Table of mean nearest-neighbour distance and Young's modulus for crystals that contain antimony

This page collects the calculated mean nearest-neighbour distance and Young's modulus of 15 crystals that contain antimony, obtained with PET-MAD-S 1.6+D3(BJ) in UPET.

```
crystal          structure  mean nearest-neighbour distance (Å)  Young's modulus (GPa)
Sb2SeSI2            P2_1/m                                2.740                   27.1
In2BiSbTe6              Cm                                2.963                   34.8
Bi4Sb2Te9               Cm                                3.058                   39.9
Bi2Sb2Te5Se             Cm                                2.967                   40.3
BiSbTe2Se               Cm                                2.922                   42.3
Sb2Te3                R-3m                                3.025                   44.8
ScBi2SbTe6              Cm                                2.969                   45.9
GaInSb2              P-4m2                                2.701                   60.9
GaInSb2                 Cm                                2.696                   62.0
Ga2InSb3              P3m1                                2.680                   66.2
AlGaIn4Sb2As4           C2                                2.587                   67.7
Ga6In6Sb9AsP2           P1                                2.558                   69.1
GaSb           zinc blende                                2.643                   73.0
Li6SbAs             P4/nmm                                2.679                   75.9
Al6Sb3AsP2              Cm                                2.460                   84.6
```

- At 84.6 GPa, the Young's modulus of Al6Sb3AsP2 is the highest in the table. At 27.1 GPa, that of Sb2SeSI2 is the lowest.
- Where the Young's modulus is higher, the mean nearest-neighbour distance is usually smaller.
- One exception is Sb2Te3 compared with Sb2SeSI2: a higher Young's modulus (44.8 GPa against 27.1 GPa), but a larger mean nearest-neighbour distance (3.025 Å against 2.740 Å).
- Averaged over the 4 crystals that contain arsenic, the Young's modulus is 74.3 GPa. For the others it is 48.8 GPa.